For 18 crystals that contain nitrogen, the effective hole mass and effective electron mass were calculated with PBE using GPAW. The values are given below. The column with the mean atomic mass is derived from the formula, not from the calculated results.

<table>
<tr><th>crystal</th><th>hole mass (mₑ)</th><th>mean atomic mass (u)</th><th>electron mass (mₑ)</th></tr>
<tr><td>AlIn2N3 (P3m1)</td><td>0.20</td><td>50</td><td>0.07</td></tr>
<tr><td>B2PN (P-4m2)</td><td>0.28</td><td>17</td><td>0.29</td></tr>
<tr><td>Zn6TeCN2 (Pmn2_1)</td><td>0.35</td><td>56</td><td>0.13</td></tr>
<tr><td>Al2GaB3P3N3 (P31m)</td><td>0.41</td><td>24</td><td>0.27</td></tr>
<tr><td>Cd2SiSnN4 (Pc)</td><td>0.43</td><td>53</td><td>0.13</td></tr>
<tr><td>GaAlN2 (P-4m2)</td><td>0.48</td><td>31</td><td>0.23</td></tr>
<tr><td>ZnSiN2 (P3m1)</td><td>0.59</td><td>30</td><td>0.21</td></tr>
<tr><td>Hf3N4 (Fd-3m)</td><td>0.65</td><td>84</td><td>0.27</td></tr>
<tr><td>Ca3NF3 (Pm-3m)</td><td>0.68</td><td>27</td><td>0.48</td></tr>
<tr><td>Ge5SnN8 (R-3m)</td><td>0.83</td><td>42</td><td>0.15</td></tr>
<tr><td>Ge5SnN8 (F-43m)</td><td>0.95</td><td>42</td><td>0.15</td></tr>
<tr><td>HfSi5N8 (Pm)</td><td>1.18</td><td>31</td><td>0.93</td></tr>
<tr><td>MgSiN2 (Pna2_1)</td><td>1.44</td><td>20</td><td>0.35</td></tr>
<tr><td>SiGeSN2 (Cm)</td><td>1.54</td><td>32</td><td>0.45</td></tr>
<tr><td>Si2GeSn3N8 (C2)</td><td>1.58</td><td>43</td><td>0.19</td></tr>
<tr><td>HfNF (P-1)</td><td>1.70</td><td>70</td><td>1.07</td></tr>
<tr><td>SiC5N8 (I-4)</td><td>1.70</td><td>14</td><td>0.72</td></tr>
<tr><td>Ti3Si3N8 (P-6)</td><td>1.83</td><td>24</td><td>1.22</td></tr>
</table>

The smallest effective hole mass is obtained for AlIn2N3 (0.20 mₑ) and the largest effective hole mass for Ti3Si3N8 (1.83 mₑ). On the whole, effective hole mass increases along with effective electron mass: where the effective electron mass is larger, the effective hole mass is usually larger too. An exception is found for B2PN and Ge5SnN8 (R-3m): B2PN has the larger effective electron mass of the two (0.29 mₑ against 0.15 mₑ), yet its effective hole mass is smaller (0.28 mₑ against 0.83 mₑ). This is also observed for Ca3NF3 and Si2GeSn3N8. Here, Ca3NF3 is found to have the larger effective electron mass of the two (0.48 mₑ, against 0.19 mₑ for Si2GeSn3N8), but an effective hole mass of 0.68 mₑ, which is smaller than the 1.58 mₑ of Si2GeSn3N8.